Computed electron affinity, band gap and surface energy for films with (11-20) faces

Below are 8 films with (11-20) faces with their electron affinity, band gap and surface energy. The values come from calculations with PBEsol, run in VASP.

| crystal | crystal structure | film | electron affinity (eV) | band gap (eV) | surface energy (J/m²) |
|---|---|---|---|---|---|
| ZnBeS2(11-20) | R3m | 3.6 Å | 2.77 | 3.749 | 0.4 |
| CuCl(11-20) | wurtzite | 5.6 Å | 3.41 | 2.099 | 0.0 |
| Zn3Cd2Se2S3(11-20) | R3m | 8.0 Å | 4.01 | 1.990 | 0.4 |
| Al2BAs3(11-20) | P3m1 | 3.8 Å | 4.00 | 1.494 | 0.5 |
| Sr2PH(11-20) | P3m1 | 4.4 Å | 1.79 | 1.450 | 0.6 |
| CdO(11-20) | wurtzite | 5.4 Å | 4.97 | 0.882 | 0.9 |
| HgSnN2(11-20) | R3m | 3.6 Å | 4.59 | 0.807 | 0.7 |
| AlGaSbAs(11-20) | P3m1 | 6.2 Å | 4.69 | 0.380 | 0.6 |

At 3.749 eV, the band gap of ZnBeS2(11-20) is the largest here. The band gap of AlGaSbAs(11-20), 0.380 eV, is the smallest. Crystals with a larger band gap mostly have a lower surface energy. This does not hold for CdO(11-20) and AlGaSbAs(11-20). CdO(11-20) has the larger band gap of the two, 0.882 eV against 0.380 eV. Its surface energy of 0.9 J/m² is higher than the 0.6 J/m² of AlGaSbAs(11-20).